## Volume per atom and degree of spin polarisation near the Fermi level of crystals that contain titanium

This table gives volume per atom and degree of spin polarisation near the Fermi level for 14 crystals that contain titanium, all values calculated with r2SCAN in GPAW.

| crystal | volume per atom (Å³) | degree of spin polarisation (%) |
|---|---|---|
| Ti2CrN3 (P-3m1) | 9.35 | 3 |
| Ti3VN4 (Pm-3m) | 9.44 | 29 |
| TiAlO3 (R3c) | 9.56 | 100 |
| Sr2TiRuO6 (I4/m) | 12.02 | 100 |
| La2TiCoO6 (Fm-3m) | 12.02 | 100 |
| TiNbO4 (I-4m2) | 12.36 | 78 |
| Ba2TiRuO6 (P4/mmm) | 12.89 | 82 |
| TiCo2Sn (Heusler) | 13.90 | 99 |
| Sc3TiO6 (P-62m) | 14.06 | 64 |
| Y3TiO6 (P-62m) | 17.05 | 81 |
| Ti2FeCoSb2 (R3m) | 17.26 | 89 |
| TiAu (CsCl type) | 17.35 | 18 |
| TiAg (CsCl type) | 17.41 | 5 |
| Cs2TiPCl (P-6m2) | 37.20 | 84 |

The 7 crystals that contain oxygen have a mean degree of spin polarisation near the Fermi level of 86 %, the others one of 47 %. The volume per atom of these crystals shows no clear dependence on their degree of spin polarisation near the Fermi level.